## A computational survey of ionisation energy, electron affinity, band gap and mean nearest-neighbour distance in sheets that contain indium

We report the ionisation energy, electron affinity, band gap and mean nearest-neighbour distance of 10 sheets that contain indium, calculated at the LDA level with CP2K.

| crystal | form | ionisation energy (eV) | electron affinity (eV) | band gap (eV) | mean nearest-neighbour distance (Å) |
|---|---|---|---|---|---|
| InCl3 | single layer | 8.2 | 4.39 | 3.862 | 2.511 |
| InBr3 | single layer | 7.4 | 4.44 | 2.992 | 2.669 |
| InI3 | single layer | 6.4 | 4.71 | 1.668 | 2.899 |
| In12TeSe10S | single layer | 6.1 | 4.41 | 1.649 | 2.612 |
| GaIn5Te6 | single layer | 5.6 | 3.99 | 1.615 | 2.709 |
| InSe | parallel, Se over Se | 5.8 | 4.64 | 1.202 | 2.625 |
| InTe | turned 180°, Te over a hollow | 5.1 | 4.20 | 0.898 | 2.785 |
| Ga5InTe6 | 2 layers | 5.0 | 4.19 | 0.840 | 2.555 |
| In2Se3 | single layer | 6.2 | 5.92 | 0.319 | 2.684 |
| In2Sb2Te3Se3 | single layer | 5.2 | 5.00 | 0.230 | 2.784 |

Values of the ionisation energy range from 5.0 eV for Ga5InTe6 to 8.2 eV for InCl3. In broad terms, the ionisation energy tends to be higher where the band gap is larger. GaIn5Te6 and In2Se3 run counter to this tendency. The band gap of GaIn5Te6 (1.615 eV) exceeds that of In2Se3 (0.319 eV), whereas the ionisation energy of GaIn5Te6 (5.6 eV) is lower than that of In2Se3 (6.2 eV). A further exception is found for Ga5InTe6 and In2Sb2Te3Se3: Ga5InTe6 has the larger band gap of the two (0.840 eV against 0.230 eV), yet its ionisation energy (5.0 eV) is lower than that of In2Sb2Te3Se3 (5.2 eV). The mean ionisation energy is 5.4 eV for the 5 crystals that contain tellurium and 6.8 eV for all others.